For 9 point defects in crystals that contain tellurium, the maximum shift of a host atom and defect formation energy were calculated with PBE+D3(BJ), using VASP. The results are given in the following table.

```
crystal   crystal structure                                             defect  max. shift of a host atom (Å)  defect formation energy (eV)
WTeS                   P3m1                  Te interstitial, cell of 37 atoms                          1.642                         2.234
Sb2TeSe2               R-3m                  Sb interstitial, cell of 36 atoms                          0.730                         2.440
Bi4Te3                 R-3m                   N interstitial, cell of 29 atoms                          0.632                         2.531
Sb6Te8Se                 Cm  Se-on-Sb antisite (site 2 of 4), cell of 30 atoms                          0.362                         0.996
NbWTeS3                P3m1                 W-on-Nb antisite, cell of 24 atoms                          0.093                         0.841
Bi2Te2Se               R-3m                Se-on-Bi antisite, cell of 35 atoms                          0.080                         1.587
Zr2Te3Se               P3m1                  Cu interstitial, cell of 25 atoms                          0.078                         0.304
IrTe2             CdI2 type                       Ir vacancy, cell of 26 atoms                          0.065                         1.765
Pt3TeSe5                 Cm  Te-on-Se antisite (site 3 of 5), cell of 27 atoms                          0.057                         0.185
```

A tendency was apparent for the maximum shift of a host atom to be larger in crystals whose defect formation energy was higher. A comparison of the Ir vacancy in IrTe2 and the W-on-Nb antisite in NbWTeS3 gave a contrary result: the Ir vacancy in IrTe2 had a higher defect formation energy (1.765 eV, against 0.841 eV for the W-on-Nb antisite in NbWTeS3), but its maximum shift of a host atom was smaller (0.065 Å, against 0.093 Å). Of the crystals in the table, the N interstitial in Bi4Te3 had the highest defect formation energy, at 2.531 eV, and the Te-on-Se antisite in Pt3TeSe5 the lowest, at 0.185 eV. The defects carried no charge, and their energies were referenced to the pure elements as the source and sink of atoms.